### Calculated outward shift of the neighbours, defect formation energy and maximum shift of a host atom for point defects in crystals that contain carbon

Here we look at 18 point defects in crystals that contain carbon. For each one, the table gives the outward shift of the neighbours, defect formation energy and maximum shift of a host atom as calculated with MACE-MPA-0 using MACE.

```
crystal    crystal structure                                               defect  mean outward shift of neighbours (Å)  defect formation energy (eV)  max. shift of a host atom (Å)
TiSiC2                P6_3mc  C vacancy (next to 3 Si and 1 Ti), cell of 31 atoms                                -0.073                          1.18                            0.5
Ge7C                    P3m1           Ge vacancy (site 7 of 7), cell of 31 atoms                                 0.270                          1.54                            0.5
SiSnC                   P3m1           C vacancy (next to 1 Si), cell of 23 atoms                                -0.360                          0.24                            0.4
B4C                     R-3m    B vacancy (next to 5 B and 1 C), cell of 29 atoms                                 0.064                          2.74                            0.3
Si2Pb3C                I-4m2                  Pb-on-Si antisite, cell of 30 atoms                                 0.234                          0.13                            0.3
Zr4WC5                  R-3m            C vacancy (site 3 of 3), cell of 29 atoms                                 0.163                         -0.32                            0.3
CaCO3                   R-3c                          O vacancy, cell of 39 atoms                                -0.240                          5.40                            0.2
Si4GeSnC4                R3m            C vacancy (site 2 of 4), cell of 29 atoms                                 0.001                          2.00                            0.2
Hf6Al2CN                C2/m   Hf vacancy (next to 1 C and 1 N), cell of 29 atoms                                 0.051                          3.42                            0.2
Si5SnC6                 P3m1           Si vacancy (site 3 of 5), cell of 47 atoms                                 0.147                          5.57                            0.2
TiC              zinc blende                          C vacancy, cell of 31 atoms                                 0.140                          0.15                            0.1
Si3Ge2C5                P3m1            C vacancy (site 2 of 5), cell of 39 atoms                                -0.104                          1.32                            0.1
ZrHf3C2N2               Pmm2           N vacancy (next to 6 Hf), cell of 31 atoms                                 0.061                          3.86                            0.1
Ti4C3N                  R-3m           Ti vacancy (next to 6 C), cell of 31 atoms                                 0.059                          7.31                            0.1
ZrTa4C5                 C2/m           C vacancy (next to 6 Ta), cell of 29 atoms                                 0.063                          0.68                            0.1
ZrTaC2                  R-3m                         Zr vacancy, cell of 27 atoms                                 0.064                          5.78                            0.1
TaNbCN                   R3m                          N vacancy, cell of 27 atoms                                 0.008                          1.50                            0.1
TaNbC2                P4/mmm                  Nb-on-Ta antisite, cell of 32 atoms                                 0.018                          0.15                            0.0
```

Among these crystals, the Ti vacancy in Ti4C3N has the highest defect formation energy (7.31 eV). The lowest value, -0.32 eV, is found for the C vacancy in Zr4WC5. Next, look at defect formation energy against maximum shift of a host atom. Here the values do not follow any clear pattern. The 4 crystals that contain nitrogen have a mean defect formation energy of 4.02 eV. For the others, the mean is 1.90 eV. Keep in mind that the defects are neutral and that their energies are given for exchange of atoms with the pure elements.